### Films with (100) faces, calculated ionisation energy, mean nearest-neighbour distance, minimum direct gap and electron affinity

This table holds calculated ionisation energy, mean nearest-neighbour distance, minimum direct gap and electron affinity for 12 films with (100) faces. The calculations used PBEsol and were run in SIESTA 5.4.2.

| crystal | crystal structure | film | ionisation energy (eV) | mean nearest-neighbour distance (Å) | minimum direct gap (eV) | electron affinity (eV) |
|---|---|---|---|---|---|---|
| MgF2(100) | rutile | 11.6 Å | 9.123 | 1.9775 | 6.398 | 2.9 |
| SiO2(100) | rutile | 4.2 Å | 8.840 | 1.7084 | 4.532 | 4.4 |
| GeSnO4(100) | – | 10 Å, O at the surface | 7.770 | 1.9250 | 0.460 | 7.3 |
| SnO2(100) | Pbcn | 9.6 Å | 7.752 | 2.0425 | 0.950 | 6.9 |
| TiSiO4(100) | Cmmm | 12.6 Å | 7.618 | 1.7858 | 1.184 | 6.4 |
| ZrHfO4(100) | I-4m2 | 4.0 Å | 7.200 | 1.9943 | 4.684 | 2.8 |
| Li4AgCl5(100) | I4/mmm | 3.7 Å | 5.922 | 2.3926 | 3.263 | 2.7 |
| Mg5Te2S3(100) | I-4m2 | 8.6 Å | 5.468 | 2.5289 | 2.281 | 3.2 |
| HfO2(100) | – | 9 Å, Hf at the surface | 4.992 | 2.0495 | 3.344 | 1.7 |
| Cd2TeSe(100) | P4/nmm | 8.3 Å | 4.827 | 2.6530 | 0.978 | 3.8 |
| ZrO2(100) | P4_2/nmc | 5.4 Å | 4.537 | 2.0668 | 2.534 | 2.0 |
| SnPbSe2(100) | P4/nmm | 8.7 Å | 4.443 | 2.8398 | 0.925 | 3.7 |

Of all crystals listed, SnPbSe2(100) has the largest mean nearest-neighbour distance (2.8398 Å) and SiO2(100) the smallest (1.7084 Å). In most cases, the crystal with the higher ionisation energy has the smaller mean nearest-neighbour distance. An exception: MgF2(100) has a higher ionisation energy than TiSiO4(100) (9.123 eV against 7.618 eV), yet its mean nearest-neighbour distance of 1.9775 Å is larger than the 1.7858 Å of TiSiO4(100).